### Computed mean nearest-neighbour distance, work function and surface energy of films with (010) faces that contain molybdenum

The following data cover 10 films with (010) faces that contain molybdenum. For each, the table gives the mean nearest-neighbour distance, work function and surface energy, calculated with PBEsol in VASP.

```
crystal         crystal structure    film  mean nearest-neighbour distance (Å)  work function (eV)  surface energy (J/m²)
TiMo(010)                    Cmmm   6.9 Å                                 2.64                 4.8                    2.4
Ta2WMo(010)                  Immm   9.2 Å                                 2.71                 4.8                    2.9
Ta2WMoSi8(010)               Cmm2  12.0 Å                                 2.54                 4.3                    2.4
WMo3(010)                    Cmmm  11.1 Å                                 2.65                 4.6                    3.2
WMo3Si8(010)                 Immm  11.7 Å                                 2.54                 4.5                    2.7
TaW2Mo(010)                  Cmm2   9.0 Å                                 2.70                 4.8                    3.2
HfMoP2(010)                  Imm2   8.6 Å                                 2.46                 4.6                    2.6
HfMoSi(010)                  Pnma   3.5 Å                                 2.46                 4.0                    2.7
WMoO5(010)                   Amm2   9.3 Å                                 1.86                 4.0                    0.9
W2Mo(010)                    Fmmm  11.1 Å                                 2.67                 4.8                    3.4
```

The work function and the mean nearest-neighbour distance tend to go together here. Where the work function is larger, the mean nearest-neighbour distance is mostly larger as well. Compare HfMoP2(010) with Ta2WMoSi8(010): the work function of HfMoP2(010) is larger (4.6 eV against 4.3 eV), while its mean nearest-neighbour distance is smaller (2.46 Å against 2.54 Å). This runs against the tendency. Of the crystals listed, Ta2WMo(010) has the largest mean nearest-neighbour distance, at 2.71 Å, and WMoO5(010) has the smallest mean nearest-neighbour distance, at 1.86 Å.